The table below holds calculated values of volume per atom, elastic constant C12, Young's modulus and elastic constant C13 for 17 crystals of three elements. All of them come from r2SCAN runs in the unnamed code.

| crystal | structure | volume per atom (Å³) | C12 (GPa) | Young's modulus (GPa) | C13 (GPa) |
|---|---|---|---|---|---|
| KClO3 | R3m | 16.2 | 14.10 | 29.4 | 15.1 |
| K2PdC2 | P-3m1 | 23.8 | 18.45 | 42.5 | 11.4 |
| Sn4Se3S5 | R3m | 25.0 | 25.03 | 67.1 | 17.9 |
| Ag3IBr2 | P-3m1 | 25.7 | 35.86 | 29.9 | 36.6 |
| ThK2F6 | P-62m | 15.8 | 37.61 | 57.4 | 24.8 |
| MgCdTe2 | P-3m1 | 27.4 | 41.71 | 34.5 | 33.5 |
| Ge2SeS | P4/mmm | 21.0 | 56.82 | 121.6 | 7.9 |
| NbAl10W | P312 | 15.5 | 68.75 | 231.1 | 63.8 |
| HfNbSi | P3m1 | 19.1 | 75.60 | 129.7 | 100.1 |
| Sc3GaAs4 | P3m1 | 25.0 | 77.93 | 37.9 | 30.8 |
| AgPdSn2 | P-3m1 | 21.5 | 84.53 | 61.6 | 62.7 |
| HfZn2Ge | P4/mmm | 16.1 | 84.72 | 153.0 | 75.5 |
| TiAlCo2 | P4/mmm | 12.3 | 86.89 | 277.1 | 115.9 |
| Mg2Ni3B | R-3m | 11.5 | 89.48 | 210.6 | 83.0 |
| GaAgO2 | R-3m | 12.0 | 94.66 | 132.3 | 79.8 |
| MgWN2 | P6_3/mmc | 9.7 | 172.38 | 511.6 | 90.6 |
| AgRhRu2 | P3m1 | 14.5 | 178.30 | 253.5 | 113.2 |

A higher elastic constant C13 tends to go with a higher elastic constant C12. Compare Sn4Se3S5 with Ge2SeS: Sn4Se3S5 has the higher elastic constant C13 (17.9 GPa versus 7.9 GPa) but the lower elastic constant C12 (25.03 GPa versus 56.82 GPa). Averaged over the 3 crystals that contain potassium, the elastic constant C13 is 17.1 GPa. The remaining crystals average 65.1 GPa. Ge2SeS shows the lowest elastic constant C13, 7.9 GPa, and TiAlCo2 the highest, 115.9 GPa.